Surface energy and mean nearest-neighbour distance of films with (0001) faces that contain cobalt, calculated values

Calculated values of the surface energy and mean nearest-neighbour distance are reported here for 7 films with (0001) faces that contain cobalt. All calculations used MEAM as implemented in LAMMPS.

| crystal | crystal structure | film | surface energy (J/m²) | mean nearest-neighbour distance (Å) |
|---|---|---|---|---|
| CoCu2(0001) | P-3m1 | 6.3 Å | 1.24 | 2.526 |
| CoNi2(0001) | CdI2 type | 6.0 Å | 1.58 | 2.454 |
| CoNi3(0001) | P6_3/mmc | 8.0 Å | 1.61 | 2.458 |
| FeCo2(0001) | CdI2 type | 12.3 Å | 1.91 | 2.497 |
| Co(0001) | P6_3/mmc | 9.9 Å | 2.10 | 2.462 |
| Fe4CoNi2(0001) | R-3m | 17.2 Å | 2.38 | 2.424 |
| Fe4Co(0001) | R-3m | 8.2 Å | 2.72 | 2.387 |

The largest mean nearest-neighbour distance in the table belongs to CoCu2(0001) (2.526 Å). The smallest belongs to Fe4Co(0001) (2.387 Å). A higher surface energy is, for the most part, accompanied by a smaller mean nearest-neighbour distance. The tendency does not hold for FeCo2(0001) compared with CoNi2(0001). Although the surface energy of FeCo2(0001) is higher, 1.91 J/m² as opposed to 1.58 J/m², its mean nearest-neighbour distance of 2.497 Å is larger than the 2.454 Å of CoNi2(0001).